## Calculated electron affinity and band gap for films with (10-10) faces

We now look at 9 films with (10-10) faces. Their electron affinity and band gap, as given below, come from r2SCAN calculations carried out in the unnamed code. Before these calculations, the structures were relaxed with a different method, PBEsol.

```
crystal          crystal structure                     film  electron affinity (eV)  band gap (eV)
Sn3Te2Se(10-10)              P-3m1                   15.1 Å                     4.0            0.2
AlGa4N5(10-10)                   –  14 Å, Al at the surface                     3.4            2.2
Pb2SeS(10-10)                 R-3m                    6.1 Å                     4.2            0.2
CdSe(10-10)               wurtzite                   18.6 Å                     4.5            1.4
Mg3ZnO4(10-10)                   –  12 Å, Zn at the surface                     3.2            2.7
RbKRhF6(10-10)                   –  10 Å, Rb at the surface                     4.9            0.4
GaN(10-10)                wurtzite                    8.3 Å                     3.9            2.0
Cs5RbCl6(10-10)              P-3m1                   12.6 Å                     1.6            4.0
CrF3(10-10)                   R-3c                    5.7 Å                     5.7            1.3
```

The electron affinity ranges from 1.6 eV for Cs5RbCl6(10-10) up to 5.7 eV for CrF3(10-10). Crystals with a larger electron affinity mostly have a smaller band gap, although this is a tendency rather than a strict rule. An exception appears with CrF3(10-10) and Sn3Te2Se(10-10). The band gap of CrF3(10-10) is larger (1.3 eV, against 0.2 eV for Sn3Te2Se(10-10)), even though CrF3(10-10) has the larger electron affinity (5.7 eV, against 4.0 eV).